# Results for films with (110) faces: mean nearest-neighbour distance and work function

Calculated values of mean nearest-neighbour distance and work function follow for 10 films with (110) faces. Method: PBE. Program: Quantum ESPRESSO.

| crystal | crystal structure | film | mean nearest-neighbour distance (Å) | work function (eV) |
|---|---|---|---|---|
| Li2AlPd(110) | F-43m | 6.5 Å | 2.5527 | 3.6 |
| Fe3Co2Ni(110) | P4/mmm | 8.1 Å | 2.4100 | 4.8 |
| NbTe4(110) | P4/mcc | 18.7 Å | 2.8727 | 4.0 |
| Ti4CN3(110) | P4/mmm | 8.5 Å | 2.0490 | 3.1 |
| Ba2CaOsO6(110) | Fm-3m | 11.9 Å | 2.1367 | 3.5 |
| In(110) | bcc | 5.4 Å | 3.2997 | 4.0 |
| NaLiGaPTe(110) | – | 10 Å, Na at the surface | 2.5568 | 2.5 |
| PdPtSi(110) | half-Heusler | 4.1 Å | 2.4238 | 5.1 |
| RuSi(110) | CsCl type | 16.6 Å | 2.4980 | 4.9 |
| Cr3Se4(110) | C2/m | 7.0 Å | 2.4619 | 4.8 |

PdPtSi(110) has the largest work function in the table, at 5.1 eV, and NaLiGaPTe(110) the smallest, at 2.5 eV. The work function and the mean nearest-neighbour distance show no obvious connection here.